Computed maximum shift of a host atom and defect formation energy of point defects in crystals that contain chromium

The maximum shift of a host atom and defect formation energy of 9 point defects in crystals that contain chromium were calculated with PET-OMat-S in UPET 0.3.1 and are listed below.

| crystal | crystal structure | defect | max. shift of a host atom (Å) | defect formation energy (eV) |
|---|---|---|---|---|
| TaCr2 | P6_3/mmc | H interstitial, cell of 37 atoms | 0.069 | 0.09 |
| NbCrN | P4/nmm | H interstitial, cell of 25 atoms | 0.086 | 0.26 |
| Cr2CuS4 | spinel | Cu vacancy, cell of 27 atoms | 0.091 | 1.24 |
| TaCrMo2N4 | P3m1 | Cr vacancy, cell of 31 atoms | 0.112 | 0.35 |
| LiCrAsBr | P3m1 | Cr-on-Li antisite, cell of 36 atoms | 0.128 | 2.17 |
| CrSb2 | I4/mcm | Sb vacancy, cell of 23 atoms | 0.171 | 1.38 |
| TiCrS4 | Cmmm | Cr vacancy, cell of 23 atoms | 0.179 | 3.79 |
| ZrCr2N3 | I4/mmm | Zr vacancy, cell of 23 atoms | 0.191 | 3.78 |
| CrCuS2 | R3m | Cu-on-Cr antisite, cell of 28 atoms | 0.197 | 1.53 |

The highest defect formation energy belongs to the Cr vacancy in TiCrS4, at 3.79 eV. The lowest belongs to the H interstitial in TaCr2, at 0.09 eV. Maximum shift of a host atom and defect formation energy mostly rise together: a larger maximum shift of a host atom usually means a higher defect formation energy. An exception: the maximum shift of a host atom of the Cu-on-Cr antisite in CrCuS2 is larger than that of the Cr vacancy in TiCrS4 (0.197 Å against 0.179 Å), but its defect formation energy is lower (1.53 eV against 3.79 eV).

The energies below are for neutral defects, with the pure elements as the source and sink of exchanged atoms.